MACE-MPA-0 calculations in MACE 0.3.16 gave the maximum zone-centre phonon frequency without LO shift, formation energy and mean nearest-neighbour distance listed here for 10 crystals of space group P-4m2.

| crystal | max. phonon at Γ, no LO shift (cm⁻¹) | formation energy (eV/atom) | mean nearest-neighbour distance (Å) |
|---|---|---|---|
| Ge2SnPb | 175.4 | 0.1410 | 2.6879 |
| Ca2MgGe2Pb | 228.0 | −0.2515 | 2.9650 |
| GePb2C | 362.3 | 0.8879 | 2.4638 |
| ZrSnC2 | 523.1 | 0.4257 | 2.1910 |
| Au2PdSn2Sb | 136.2 | −0.0909 | 2.8451 |
| La2CuAgGe4 | 180.2 | −0.4306 | 2.8135 |
| HfNbSe4 | 180.8 | −0.6900 | 2.6773 |
| ZrNbO4 | 566.0 | −2.9522 | 2.0695 |
| Cu2SeO | 369.0 | −0.3421 | 2.0967 |
| RbVCuN2 | 480.2 | −0.2638 | 2.1895 |

Where the maximum zone-centre phonon frequency without LO shift is higher, the mean nearest-neighbour distance tends to be smaller. The trend fails for Ca2MgGe2Pb against Ge2SnPb. With the higher maximum zone-centre phonon frequency without LO shift (228.0 cm⁻¹ against 175.4 cm⁻¹), Ca2MgGe2Pb has the larger mean nearest-neighbour distance (2.9650 Å against 2.6879 Å). ZrSnC2 and Cu2SeO likewise run against the trend, since the maximum zone-centre phonon frequency without LO shift of ZrSnC2 is higher, 523.1 cm⁻¹ compared with 369.0 cm⁻¹, while its mean nearest-neighbour distance is larger, 2.1910 Å compared with 2.0967 Å. The maximum zone-centre phonon frequency without LO shift ranges from 136.2 cm⁻¹ for Au2PdSn2Sb to 566.0 cm⁻¹ for ZrNbO4.